Calculated distance to the site's neighbours and change in volume per atom of point defects in crystals that contain boron

Here we collect calculated values of the distance to the site's neighbours and change in volume per atom for 13 point defects in crystals that contain boron. Every value comes from rev-vdW-DF2 calculations run in VASP.

\begin{tabular}{lrrrr}
\hline
crystal & crystal structure & defect & mean distance to neighbours (Å) & change in volume (\%) \\
\hline
AlBN2 & Cm & O-doped, cell of 36 atoms & 1.3709 & 2.66 \\
BN & P-6m2 & Be-doped, cell of 36 atoms & 1.5464 & 0.80 \\
Al2B3N5 & Cm & 6.67\% C & 1.5514 & 0.66 \\
GaBS2 & P-6m2 & 12.5\% C, −1.2\% biaxial strain in the (0001) plane & 1.5560 & -0.33 \\
InB5N6 & Cm & 16.7\% C & 1.5822 & 3.78 \\
BP & P-6m2 & O-doped, cell of 36 atoms & 1.5959 & -3.05 \\
GaBSbN & R3m & Zn-doped, cell of 28 atoms & 1.9379 & 3.01 \\
BAs & P-6m2 & 25\% Ge & 1.9798 & -12.81 \\
BSbN2 & P3m1 & S-doped, cell of 32 atoms & 1.9888 & 0.08 \\
B2TeC & R3m & 25\% As & 2.0335 & -3.06 \\
AlB3N4 & Pm & Hg-doped, cell of 32 atoms & 2.1940 & 5.27 \\
BPS4 & I222 & 25\% Ge, +2.4\% biaxial strain in the (001) plane & 2.2275 & 0.25 \\
GaBP2 & R3m & Cd-doped, cell of 28 atoms & 2.4160 & 0.98 \\
\hline
\end{tabular}

Of the crystals listed, Hg-doped AlB3N4 has the largest change in volume per atom (5.27 %) and BAs with 25% Ge the smallest (-12.81 %). The change in volume per atom and the distance to the site's neighbours show no obvious connection across these crystals. The 7 crystals that contain nitrogen have a mean change in volume per atom of 2.32 %, the others a mean of -3.00 %. Compare O-doped BP and B2TeC with 25% As: their changes in volume per atom are almost equal, at -3.05 % and -3.06 %, whereas their distances to the site's neighbours differ markedly, at 1.5959 Å and 2.0335 Å.